**Computed elastic constant C44 and lattice parameter a for crystals of space group I-4m2 that contain selenium**

The values in this table come from PBEsol calculations in the unnamed code and cover the elastic constant C44 and lattice parameter a of 10 crystals of space group I-4m2 that contain selenium.

| crystal | C44 (GPa) | a (Å) |
|---|---|---|
| In2AgBiSe2 | 16.96 | 4.46 |
| In2CuBiSe2 | 17.36 | 4.37 |
| MgHg4Se5 | 21.28 | 4.33 |
| In2CuSbSe2 | 25.94 | 4.32 |
| Hg5Se2S3 | 22.80 | 4.23 |
| In2CuAsSe2 | 31.53 | 4.19 |
| Cd3Hg2SeS4 | 24.01 | 4.17 |
| Mg2Zn2HgSe5 | 26.01 | 4.13 |
| In2CuPSe2 | 34.38 | 4.13 |
| Ga2AgAsSe2 | 28.11 | 3.99 |

In general, the lattice parameter a falls as the elastic constant C44 rises, although not in every case. Counter to this tendency, the lattice parameter a of In2CuAsSe2 (4.19 Å) is larger than that of Mg2Zn2HgSe5 (4.13 Å), even though the elastic constant C44 of In2CuAsSe2 is higher (31.53 GPa vs 26.01 GPa). In2AgBiSe2 marks the lower end of the elastic constant C44 values with 16.96 GPa, and In2CuPSe2 the upper end with 34.38 GPa. Replacing one element by the next heavier one in its group lowers the elastic constant C44 at each step: In2CuPSe2 34.38 GPa, In2CuAsSe2 31.53 GPa, In2CuSbSe2 25.94 GPa, In2CuBiSe2 17.36 GPa.